**Calculated mean nearest-neighbour distance, Debye temperature and longitudinal speed of sound of crystals that contain cadmium**

7 crystals that contain cadmium are listed below with their mean nearest-neighbour distance, Debye temperature and longitudinal speed of sound. All values were calculated with PBEsol in the unnamed code.

```
crystal,structure,mean nearest-neighbour distance (Å),elastic Debye temperature (K),longitudinal speed of sound (km/s)
CdBi2O6,Pmn2_1,2.121,344.51,4.482
Cd3Hg2SeS4,I-4m2,2.542,185.45,3.628
HfCdN2,P3m1,2.165,352.80,5.164
ZnGa2CdCu2S6,P1,2.293,328.22,5.177
Cd2SiGeAs3P,P1,2.381,291.13,4.635
Mg2Cd2TeS3,R3m,2.509,228.77,4.285
CdHg2S3,Imm2,2.530,178.63,3.502
```

- Where the Debye temperature is higher, the mean nearest-neighbour distance is usually smaller.
- Cd3Hg2SeS4 runs against this: its Debye temperature is higher than that of CdHg2S3 (185.45 K against 178.63 K), yet its mean nearest-neighbour distance is larger (2.542 Å against 2.530 Å).
- The largest mean nearest-neighbour distance belongs to Cd3Hg2SeS4, at 2.542 Å. The smallest mean nearest-neighbour distance belongs to CdBi2O6, at 2.121 Å.